Calculated maximum atomic spin moments of crystals of four elements

For 15 crystals of four elements, maximum atomic spin moments were computed. The method was HSE06, and the program was the unnamed code. The table shows the results. The structures used here come from a relaxation with PBE. That step came first. The mean atomic mass comes from the formula, not from the calculations.

```
crystal                mean atomic mass (u)  max. spin moment of an atom (μB)
ZnFeNiO4 (Imma)                       34.84                               1.9
Ba3NaRu2O9 (P6_3/mmc)                 52.07                               1.3
GaCoAgO3 (Pmn2_1)                     47.42                               2.5
Li4MnCo3O8 (P2/m)                     24.22                               2.7
ZrTi3CrN5 (I4mm)                      35.69                               2.5
Sc3GaCu2O8 (R-3m)                     32.83                               0.8
Gd4Lu3ScO12 (P-1)                     69.54                               6.9
SrRu2PbO6 (Pmn2_1)                    59.30                               1.2
FeAuSO (Cmme)                         75.22                               3.8
VMn2AlO6 (R3)                         28.38                               4.0
Zr2HfVO8 (Pmm2)                       44.99                               0.9
TiRuPb2O6 (Fm-3m)                     65.93                               1.2
TiAl2BiO6 (R32)                       40.68                               0.8
Ce2ZrCoO6 (Fm-3m)                     52.64                               1.0
TiZnNiO4 (Imma)                       33.71                               1.7
```

Sorting by mean atomic mass gives no clear order in the maximum atomic spin moment.